Results for crystals that contain oxygen: band gaps

Listed below are 8 crystals that contain oxygen with their band gaps, as obtained from LDA calculations in Elk. Prior to these calculations, all structures were relaxed with PBEsol. No calculation is required for the mean atomic mass, which is fixed by the formula.

```
crystal	structure	band gap (eV)	mean atomic mass (u)
TiCO4	Cmmm	0.0	21
ZrHfO4	I-4m2	4.0	56
Ce2ZrO6	P-3m1	1.8	52
ZrO2	P4_2/nmc	3.9	41
HfSnO4	Cmmm	2.2	60
BaO	NiAs type	2.4	77
HfGeSn2O8	Pmmm	1.1	51
MgO	Pm-3n	2.8	20
```

In this table, the mean atomic mass does not follow the band gap in any clear way. The largest band gap in the table is found for ZrHfO4 (4.0 eV), the smallest for TiCO4 (0.0 eV). Of the crystals listed, 3 contain zirconium. Their mean band gap is 3.2 eV, against 1.7 eV for the remaining entries.